# Computed change in volume per atom and distance to the site's neighbours of silicon-doped crystals

We run VASP with PBE+D3(BJ) on 11 silicon-doped crystals and report their calculated change in volume per atom and distance to the site's neighbours in the table.

```
crystal,crystal structure,defect,change in volume (%),mean distance to neighbours (Å)
B3PN2,R32,"Si-doped, cell of 36 atoms",4.4,2.10
Cd2PI,R3m,"Si-doped, cell of 28 atoms",0.5,2.54
GaB3P2N2,Cm,"Si-doped, cell of 32 atoms",0.3,1.93
Ga3InTeSe3,P3m1,"Si-doped, cell of 32 atoms",-0.2,2.41
Sb2TeSeS,R3m,"Si-doped, cell of 35 atoms",-0.3,2.20
GaSe,P6_3/mmc,"Si-doped, cell of 32 atoms",-0.7,2.39
Ga3InSe2S2,P3m1,"Si-doped, cell of 32 atoms",-0.8,2.39
Sb2TeSe2,R-3m,"Si-doped, cell of 35 atoms",-1.3,2.77
TiPI,P3m1,"Si-doped, cell of 27 atoms",-1.3,2.52
BiSbTe3,R3m,"Si-doped, cell of 35 atoms",-1.3,3.02
BiSbBr6,R3,"Si-doped, cell of 32 atoms",-2.5,2.58
```

At 4.4 %, the change in volume per atom of Si-doped B3PN2 exceeds that of every other crystal here, and at -2.5 %, the change in volume per atom of Si-doped BiSbBr6 falls below all the rest. Where the distance to the site's neighbours is larger, the change in volume per atom is usually smaller. An exception is Si-doped Cd2PI, whose distance to the site's neighbours of 2.54 Å is larger than that of Si-doped GaSe (2.39 Å), while its change in volume per atom, 0.5 %, is larger than that of Si-doped GaSe, -0.7 %. Compare Si-doped Cd2PI and Si-doped BiSbBr6: the distance to the site's neighbours is almost equal (2.54 Å, 2.58 Å), whereas the change in volume per atom differs clearly (0.5 %, -2.5 %). Averaged over the 4 crystals that contain phosphorus, the change in volume per atom comes to 1.0 %, against -1.0 % for the rest.